**Calculated surface energy and ionisation energy of films that contain sodium**

Below are the surface energy and ionisation energy of 10 films that contain sodium. The values come from r2SCAN calculations done in the unnamed plane-wave code, not from measurement.

| crystal | crystal structure | film | surface energy (J/m²) | ionisation energy (eV) |
|---|---|---|---|---|
| Na4MgTe2Cl2(100) | I4/mmm | 11.8 Å | 0.2 | 4.490 |
| Na3Ag2Cl5(010) | Immm | 5.5 Å | 0.2 | 5.681 |
| Na6ZnSn2(010) | C2/m | 5.5 Å | 0.3 | 2.266 |
| NaCoO2(11-20) | R-3m | 10.1 Å | 2.1 | 3.635 |
| NaBiS2(11-20) | R-3m | 6.1 Å | 0.7 | 4.610 |
| NaCrSe2(11-20) | R-3m | 7.4 Å | 0.8 | 4.599 |
| NaAlO2(11-20) | R-3m | 8.6 Å | 1.6 | 5.215 |
| NaBiO3(11-20) | R-3 | 8.4 Å | 1.0 | 7.187 |
| BaNaP(10-10) | P-62m | 20.4 Å | 0.6 | 2.335 |
| KNa2AsO4(100) | I-42m | 14.3 Å | 0.6 | 6.548 |

No clear tendency links the surface energy to the ionisation energy in this table.